### Table of ionisation energy, minimum direct gap and surface energy for films that contain arsenic

For 18 films that contain arsenic, ionisation energy, minimum direct gap and surface energy were calculated with r2SCAN in GPAW and are given in the table.

```json
[
  {"crystal": "BaAgAs(11-20)", "crystal structure": "P6_3/mmc", "film": "9.1 Å", "ionisation energy (eV)": 3.41, "minimum direct gap (eV)": 0.67, "surface energy (J/m²)": 0.77},
  {"crystal": "BaRu2As2(101)", "crystal structure": "I4/mmm", "film": "3.9 Å", "ionisation energy (eV)": 4.30, "minimum direct gap (eV)": 0.22, "surface energy (J/m²)": 1.28},
  {"crystal": "CdSn2As2(11-20)", "crystal structure": "R-3m", "film": "6.1 Å", "ionisation energy (eV)": 4.32, "minimum direct gap (eV)": 0.36, "surface energy (J/m²)": 0.58},
  {"crystal": "LiMgAs(110)", "crystal structure": "half-Heusler", "film": "8.8 Å", "ionisation energy (eV)": 4.71, "minimum direct gap (eV)": 1.98, "surface energy (J/m²)": 0.74},
  {"crystal": "Al2B3As5(100)", "crystal structure": "C2", "film": "8.2 Å", "ionisation energy (eV)": 4.78, "minimum direct gap (eV)": 0.89, "surface energy (J/m²)": 1.52},
  {"crystal": "Ga3Sb2As(100)", "crystal structure": "I-4m2", "film": "6.3 Å", "ionisation energy (eV)": 4.85, "minimum direct gap (eV)": 0.54, "surface energy (J/m²)": 0.62},
  {"crystal": "AlGa2SbAs2(100)", "crystal structure": "I-4m2", "film": "8.2 Å", "ionisation energy (eV)": 5.03, "minimum direct gap (eV)": 1.16, "surface energy (J/m²)": 0.68},
  {"crystal": "ZnSnAs2(110)", "crystal structure": "I-42d", "film": "6.2 Å", "ionisation energy (eV)": 5.13, "minimum direct gap (eV)": 0.69, "surface energy (J/m²)": 0.70},
  {"crystal": "In2SbAs(11-20)", "crystal structure": "P3m1", "film": "8.9 Å", "ionisation energy (eV)": 5.14, "minimum direct gap (eV)": 1.24, "surface energy (J/m²)": 0.39},
  {"crystal": "CdSnAs2(110)", "crystal structure": "I-42d", "film": "8.6 Å", "ionisation energy (eV)": 5.18, "minimum direct gap (eV)": 1.01, "surface energy (J/m²)": 0.56},
  {"crystal": "AlIn2As3(100)", "crystal structure": "I-4m2", "film": "8.4 Å", "ionisation energy (eV)": 5.25, "minimum direct gap (eV)": 1.43, "surface energy (J/m²)": 0.65},
  {"crystal": "BAs(110)", "crystal structure": "zinc blende", "film": "11.8 Å", "ionisation energy (eV)": 5.32, "minimum direct gap (eV)": 1.53, "surface energy (J/m²)": 1.60},
  {"crystal": "Ga3AlAs4(11-20)", "crystal structure": "P3m1", "film": "10.0 Å", "ionisation energy (eV)": 5.47, "minimum direct gap (eV)": 1.81, "surface energy (J/m²)": 0.67},
  {"crystal": "CdGeAs2(110)", "crystal structure": "I-42d", "film": "4.2 Å", "ionisation energy (eV)": 5.54, "minimum direct gap (eV)": 1.16, "surface energy (J/m²)": 0.49},
  {"crystal": "MgCdAsCl(11-20)", "crystal structure": "P3m1", "film": "4.4 Å", "ionisation energy (eV)": 5.60, "minimum direct gap (eV)": 1.84, "surface energy (J/m²)": 0.27},
  {"crystal": "AlAs(10-10)", "crystal structure": "wurtzite", "film": "7.0 Å", "ionisation energy (eV)": 5.66, "minimum direct gap (eV)": 2.21, "surface energy (J/m²)": 0.74},
  {"crystal": "B3AsP2(11-20)", "crystal structure": "P3m1", "film": "8.1 Å", "ionisation energy (eV)": 5.72, "minimum direct gap (eV)": 1.07, "surface energy (J/m²)": 1.85},
  {"crystal": "AlGaBAs3(11-20)", "crystal structure": "P3m1", "film": "3.8 Å", "ionisation energy (eV)": 5.75, "minimum direct gap (eV)": 1.95, "surface energy (J/m²)": 0.48}
]
```

- On the whole, a larger minimum direct gap went with a higher ionisation energy in this table.
- The comparison of LiMgAs(110) with B3AsP2(11-20) ran the other way. With 1.98 eV against 1.07 eV, LiMgAs(110) had the larger minimum direct gap, yet its ionisation energy of 4.71 eV was lower than the 5.72 eV of B3AsP2(11-20).
- The minimum direct gap ranged from 0.22 eV for BaRu2As2(101) to 2.21 eV for AlAs(10-10).